This table holds calculated Young's modulus, Debye temperature, band gap and minimum optical phonon frequency for 11 crystals of four elements. The method was PBEsol, and the program was the unnamed code.

| crystal | Young's modulus (GPa) | elastic Debye temperature (K) | band gap (eV) | min. optical phonon at Γ (cm⁻¹) |
|---|---|---|---|---|
| Ta2NbVN4 (Pmm2) | 595.1 | 701.9 | 0.00 | 188.4 |
| TiTaVC3 (I4mm) | 529.3 | 762.4 | 0.00 | 180.4 |
| Ti2TaNbN4 (Cmmm) | 463.4 | 700.0 | 0.00 | 121.9 |
| Al4CoNi2Rh (Pmmm) | 218.3 | 513.7 | 0.00 | 135.7 |
| NbAlCO (P3m1) | 163.4 | 508.9 | 0.00 | 122.0 |
| Be4HgSe4S (Imm2) | 104.9 | 350.9 | 1.62 | 29.3 |
| ZnPbSeS (P4/mmm) | 76.3 | 240.4 | 0.00 | -142.1 |
| Al2GaInSb4 (P3m1) | 65.4 | 241.3 | 0.00 | 30.5 |
| Ga3BSb3N (Cm) | 59.5 | 236.4 | 0.00 | 35.6 |
| Mg2AlCuSe4 (I-42m) | 52.9 | 258.2 | 1.37 | 62.0 |
| BaInIO2 (Cmcm) | 43.1 | 199.0 | 2.46 | 50.2 |

Minimum optical phonon frequency and Debye temperature tend to rise together in this table. The tendency fails for BaInIO2 and Be4HgSe4S: minimum optical phonon frequency 50.2 cm⁻¹ against 29.3 cm⁻¹, Debye temperature 199.0 K against 350.9 K. The crystal with the higher minimum optical phonon frequency, BaInIO2, has the lower Debye temperature. Phonon frequencies below zero in the table are imaginary ones. Their presence means the structure does not hold in this form.